For 15 crystals of space group P-6m2, the table gives the elastic constant C44 and mean nearest-neighbour distance as MACE-MPA-0 calculations in MACE yield them.

```
crystal,C44 (GPa),mean nearest-neighbour distance (Å)
Y4P2O3,25.72,2.4405
Fe2CoPt,30.46,2.5442
CaZnO2,55.35,2.1797
GaPd4Ge,23.33,2.6031
Ni3Ag3Sn2,33.05,2.7681
YSc2AlO6,68.08,2.0340
Ag3Pd3Sn2,22.27,2.8938
Ru4WMo3,71.42,2.7342
Mg14InSb,14.04,3.1606
GaInBi2S6,26.21,2.5625
MgInAu2Sn,18.86,2.8135
MnFe2Pd,36.46,2.5215
V4ZnPbC2,57.44,2.2439
NbMo3N4,177.37,2.1728
Fe2SbSe,53.04,2.5150
```

As a rule, the crystals with the larger mean nearest-neighbour distance show the lower elastic constant C44. One exception involves Ru4WMo3 and Y4P2O3. Although Ru4WMo3 has the larger mean nearest-neighbour distance, with 2.7342 Å against 2.4405 Å, its elastic constant C44 of 71.42 GPa is higher than that of Y4P2O3, 25.72 GPa. NbMo3N4 has the highest elastic constant C44 in the table, 177.37 GPa, and Mg14InSb the lowest, 14.04 GPa.